The table lists the mean nearest-neighbour distance and band gap of 9 sheets that contain selenium. All values were calculated with rev-vdW-DF2 in VASP.

```
crystal              form  mean nearest-neighbour distance (Å)  band gap (eV)
CrPSe4           2 layers                                 2.29           0.00
MnGeP2Se6    single layer                                 2.34           0.66
W2TeSe3      single layer                                 2.57           1.44
ScInSe3      single layer                                 2.60           0.71
Ge3SnSe3S        2 layers                                 2.64           0.00
Pb3SeC           2 layers                                 2.67           0.00
ScSb3Te2Se4  single layer                                 2.82           0.86
Sb4Te2Se3S   single layer                                 2.87           0.76
GeBi2Te3Se       2 layers                                 2.98           0.00
```

The mean nearest-neighbour distance ranges from 2.29 Å for CrPSe4 to 2.98 Å for GeBi2Te3Se. A clear link between band gap and mean nearest-neighbour distance is not seen here.